## Densities of states near the Fermi level of crystals that contain silver

The table lists the densities of states near the Fermi level of 9 crystals that contain silver, calculated with LDA in Quantum ESPRESSO 7.5. Before these calculations, all structures had been relaxed with r2SCAN. The mean atomic mass is not a calculated result but follows from the formula.

| crystal | mean atomic mass (u) | DOS within 0.2 eV of the Fermi level (states/eV per atom) |
|---|---|---|
| Cu3AgPt2 (P3m1) | 114.78 | 0.367 |
| Al2Cu3Ag (P3m1) | 58.75 | 0.308 |
| Ag3Sb (Pmm2) | 111.34 | 0.288 |
| Ag6AuPd (P4/mmm) | 118.83 | 0.236 |
| NiAgSn8 (C222) | 111.62 | 0.442 |
| AgPt (R-3m) | 151.48 | 0.417 |
| In2Cu3Ag (P3m1) | 88.02 | 0.328 |
| TiCu2AgW (I4mm) | 93.33 | 0.887 |
| Zr2AgC (P6_3/mmc) | 75.58 | 0.847 |

TiCu2AgW has the highest density of states near the Fermi level, 0.887 states/eV per atom, while Ag6AuPd has the lowest, 0.236 states/eV per atom. Within this table, the density of states near the Fermi level does not follow the mean atomic mass in any clear way.